## Calculated minimum direct gaps of crystals that contain cadmium

Calculated values of minimum direct gaps for 10 crystals that contain cadmium are collected in the table. The calculations used PBE in FLEUR. All structures come from an earlier relaxation with PBEsol, a different method. The mean atomic mass is not a result of the calculations but follows directly from the formula.

| crystal | mean atomic mass (u) | minimum direct gap (eV) |
|---|---|---|
| Cd3HgTe4 (R3m) | 131.0 | 0.20 |
| CdTe (P6_422) | 120.0 | 0.25 |
| ZnCd2Te3 (I-4m2) | 112.2 | 0.85 |
| ZnCd3Se2S2 (Cmm2) | 78.1 | 0.95 |
| CdSnPbCl6 (P312) | 72.3 | 1.80 |
| Zn2CdSe2S (P3m1) | 72.2 | 1.23 |
| AlIn3Cd2O8 (R-3m) | 51.7 | 1.25 |
| ZnCdF4 (Cmmm) | 42.3 | 3.09 |
| Mg2CdN2 (P-3m1) | 37.8 | 0.87 |
| BaCdFeH6 (F-43m) | 34.6 | 1.62 |

As a rule, a larger minimum direct gap goes with a lower mean atomic mass in this table. CdSnPbCl6 runs against this: its minimum direct gap is larger than that of Mg2CdN2 (1.80 eV against 0.87 eV), yet its mean atomic mass, 72.3 u, is higher than the 37.8 u of Mg2CdN2. The 3 crystals that contain tellurium have a mean minimum direct gap of 0.43 eV, the others one of 1.54 eV. The minimum direct gap is largest for ZnCdF4 (3.09 eV) and smallest for Cd3HgTe4 (0.20 eV).